The table below lists the work function and net spin moment per atom of 9 films that contain copper, as calculated with PBEsol in the unnamed code.

| crystal | crystal structure | film | work function (eV) | net moment per atom (μB) |
|---|---|---|---|---|
| CoCu2(110) | C2/m | 4.7 Å | 4.4 | 0.594 |
| CoCu2Ag(11-20) | P3m1 | 5.2 Å | 4.4 | 0.431 |
| Ni3Cu(111) | – | 8 Å, Cu at the surface | 5.2 | 0.375 |
| Ni4Cu2Pt3(001) | – | 12 Å, Cu at the surface | 4.6 | 0.355 |
| V3CuRu2(110) | – | 13 Å, Cu at the surface | 4.5 | 0.240 |
| NiCu2Pt(010) | Cm | 4.0 Å | 4.8 | 0.230 |
| RbCuBr3(010) | Pbcn | 12.2 Å | 4.9 | 0.184 |
| Mg9Zn4Cu2O15(100) | – | 13 Å, Cu at the surface | 5.8 | 0.065 |
| Ni2CuAg2(100) | – | 8 Å, Cu at the surface | 4.9 | 0.043 |

There is a tendency for work function and net spin moment per atom to run in opposite directions: a larger work function generally comes with a smaller net spin moment per atom. Compare Ni3Cu(111) with NiCu2Pt(010). The work function of Ni3Cu(111) is 5.2 eV, that of NiCu2Pt(010) 4.8 eV, and yet the net spin moment per atom of Ni3Cu(111) (0.375 μB) is larger than that of NiCu2Pt(010) (0.230 μB). No crystal in the table exceeds CoCu2(110) in net spin moment per atom, which reaches 0.594 μB there, and none falls below Ni2CuAg2(100), at 0.043 μB.